The table below lists the densities of states near the Fermi level of 10 crystals of two elements, calculated with r2SCAN+rVV10 in VASP. Before these calculations, the structures were relaxed with a different method, PBEsol. For clarity, the mean atomic mass is derived from the formula and is not a calculated result.

| crystal | structure | DOS within 0.2 eV of the Fermi level (states/eV per atom) | mean atomic mass (u) |
|---|---|---|---|
| Nb4N3 | I4/mmm | 0.37 | 59 |
| Ti3Sn | Cmcm | 0.84 | 66 |
| SiSn | Ama2 | 0.06 | 73 |
| CuSe2 | Pnnm | 0.46 | 74 |
| GeSn | C2/m | 0.42 | 96 |
| TaN | WC type | 0.03 | 97 |
| WN | wurtzite | 0.65 | 99 |
| YSb | rock salt | 0.12 | 105 |
| ReSi | P2_13 | 0.61 | 107 |
| SnSb3 | R-3m | 0.29 | 121 |

Within this table, knowing the density of states near the Fermi level of a crystal tells one little about its mean atomic mass. TaN shows the lowest density of states near the Fermi level (0.03 states/eV per atom), and Ti3Sn the highest (0.84 states/eV per atom).